The workflow computed Poisson's ratio, bulk modulus, transverse speed of sound and volume per atom for 9 crystals that contain iridium. It used SevenNet-0 as the method and SevenNet as the program. The results are collected in the following table.

\begin{tabular}{lrrrr}
\hline
crystal & Poisson's ratio & bulk modulus (GPa) & transverse speed of sound (km/s) & volume per atom (Å³) \\
\hline
Co3IrSi8 (Cmmm) & 0.4554 & 162.3 & 1.57 & 13.6 \\
CoIr3Ru2 (Amm2) & 0.4078 & 302.6 & 1.89 & 13.9 \\
PtIrSi2 (Pmn2\_1) & 0.4033 & 163.9 & 1.66 & 15.0 \\
Mn2NiIr (C2/m) & 0.4026 & 343.2 & 2.35 & 11.6 \\
Mn2FeIr (Heusler) & 0.3990 & 196.0 & 1.92 & 13.0 \\
HfTiIr6 (Fm-3m) & 0.3977 & 280.4 & 1.80 & 15.1 \\
Ni4Pt3IrSi8 (Pm) & 0.3871 & 142.2 & 1.93 & 13.8 \\
LiCoIrSi (P3m1) & 0.3752 & 196.8 & 2.28 & 11.6 \\
Co5Ir (C2/m) & 0.3656 & 208.1 & 2.29 & 11.5 \\
\hline
\end{tabular}

For Mn2NiIr, the transverse speed of sound is 2.35 km/s. No other crystal in the table reaches this value. At the other end, Co3IrSi8 has the lowest transverse speed of sound, 1.57 km/s. Sorting by volume per atom gives a rough picture of the transverse speed of sound. Crystals with a larger volume per atom mostly have a lower transverse speed of sound. Compare CoIr3Ru2 with Co3IrSi8. The volume per atom is 13.9 Å³ for CoIr3Ru2 and 13.6 Å³ for Co3IrSi8, so it is larger for CoIr3Ru2. The transverse speed of sound is 1.89 km/s for CoIr3Ru2 and 1.57 km/s for Co3IrSi8, which is higher for CoIr3Ru2.